**Results for crystals that contain zinc: formation energy, band gap and volume per atom**

For 11 crystals that contain zinc, the formation energy, band gap and volume per atom were calculated with PBEsol, using VASP 6.6.1. The results are given in the table below.

| crystal | structure | formation energy (eV/atom) | band gap (eV) | volume per atom (Å³) |
|---|---|---|---|---|
| Ti2Zn3Rh3 | Fmmm | -0.52 | 0.00 | 13.825 |
| Zn4CdS5 | R3m | -0.76 | 1.53 | 20.279 |
| ZnIn2Se4 | Ama2 | -0.55 | 0.70 | 26.555 |
| Na3LiZn2S4 | Imm2 | -0.94 | 1.49 | 19.423 |
| ZnPb6Se7 | R-3m | -0.50 | 0.00 | 26.811 |
| Zr2Zn2Cu3AgSe8 | C2 | -0.58 | 0.72 | 22.898 |
| Mg3Zn4O7 | Imm2 | -2.00 | 1.54 | 11.853 |
| Zn3Ga2Ag3 | Amm2 | -0.03 | 0.00 | 15.534 |
| Zn13Cr | C2/m | 0.02 | 0.00 | 14.197 |
| Zn2Ge2N3Cl3 | R3 | -0.34 | 1.29 | 14.483 |
| Zn2SnPbSb2As2 | P1 | 0.02 | 0.00 | 28.629 |

As a general tendency, the band gap is smaller where the formation energy is higher. An exception is found in Zn2Ge2N3Cl3 and Ti2Zn3Rh3: although the formation energy of Zn2Ge2N3Cl3 is higher (-0.34 eV/atom against -0.52 eV/atom), its band gap is larger than that of Ti2Zn3Rh3 (1.29 eV against 0.00 eV).